Surface energy and mean nearest-neighbour distance of films with (11-20) faces that contain oxygen

Calculated surface energy and mean nearest-neighbour distance of 15 films with (11-20) faces that contain oxygen. Method PET-OMat-S, program UPET.

```
crystal          crystal structure    film  surface energy (J/m²)  mean nearest-neighbour distance (Å)
LiNbO2(11-20)             P6_3/mmc   4.4 Å                   1.88                                 1.95
MgO(11-20)                wurtzite   9.9 Å                   1.35                                 1.96
WO3(11-20)                  P6/mmm   8.6 Å                   1.32                                 1.94
Y2ScAlO6(11-20)              P-6m2   5.3 Å                   1.15                                 1.98
MgZnO2(11-20)                P-6m2   5.2 Å                   1.07                                 1.98
SrBiSbO6(11-20)               P312   8.2 Å                   1.04                                 2.06
LaAlO3(11-20)                 R-3c   5.4 Å                   1.03                                 1.96
SrBi2O6(11-20)               P-31m   8.4 Å                   0.93                                 2.15
CdMoSnO6(11-20)               P312   8.0 Å                   0.90                                 1.93
NaLaO2(11-20)                 R-3m   7.2 Å                   0.88                                 2.28
TaCuO3(11-20)                 R-3c   5.2 Å                   0.69                                 1.89
InCuO2(11-20)                 P3m1   8.6 Å                   0.46                                 1.99
MnZnSO(11-20)                 P3m1   7.3 Å                   0.43                                 2.05
PdAs2O6(11-20)               P-31m   4.9 Å                   0.34                                 1.81
KBrO3(11-20)                   R3m  12.1 Å                   0.10                                 1.91
```

Of all entries, NaLaO2(11-20) has the largest mean nearest-neighbour distance and PdAs2O6(11-20) the smallest mean nearest-neighbour distance, with 2.28 Å and 1.81 Å. Mean nearest-neighbour distance shows no clear dependence on surface energy among these crystals.